**Overview of the band gap, ionisation energy and electron affinity of sheets that contain sulfur**

The table below lists the band gap, ionisation energy and electron affinity of 11 sheets that contain sulfur, which I calculated with r2SCAN in GPAW. I took the geometries from a prior relaxation with r2SCAN+D3(BJ).

| crystal | form | band gap (eV) | ionisation energy (eV) | electron affinity (eV) |
|---|---|---|---|---|
| MnS2 | 2 layers | 0.59 | 5.9 | 5.314 |
| Sn4TeSe4S3 | single layer | 1.02 | 6.3 | 5.246 |
| PtSnS4 | single layer | 1.45 | 6.4 | 4.954 |
| Hf2SnS6 | single layer | 1.45 | 6.9 | 5.455 |
| Pt2SnSe4S2 | 2 layers | 1.47 | 6.0 | 4.555 |
| ZrHfS4 | 2 layers | 1.48 | 6.7 | 5.249 |
| GeSnS4 | 2 layers | 1.60 | 6.1 | 4.500 |
| HfS2 | single layer | 1.65 | 6.7 | 5.056 |
| W3MoS8 | single layer | 1.88 | 6.0 | 4.107 |
| SnS2 | single layer | 1.97 | 7.1 | 5.136 |
| GaS | 4 layers | 2.11 | 6.0 | 3.865 |

- Looking at the band gaps and electron affinities together, a larger band gap is mostly accompanied by a smaller electron affinity.
- The tendency does not hold for SnS2 and Pt2SnSe4S2. The band gap of SnS2 is larger (1.97 eV, against 1.47 eV for Pt2SnSe4S2). Its electron affinity is larger (5.136 eV, against 4.555 eV).
- A similar departure occurs for ZrHfS4 relative to PtSnS4: the band gap is larger for ZrHfS4 (1.48 eV versus 1.45 eV), but the electron affinity is larger for ZrHfS4 (5.249 eV versus 4.954 eV).
- The band gap ranges from 0.59 eV for MnS2 to 2.11 eV for GaS.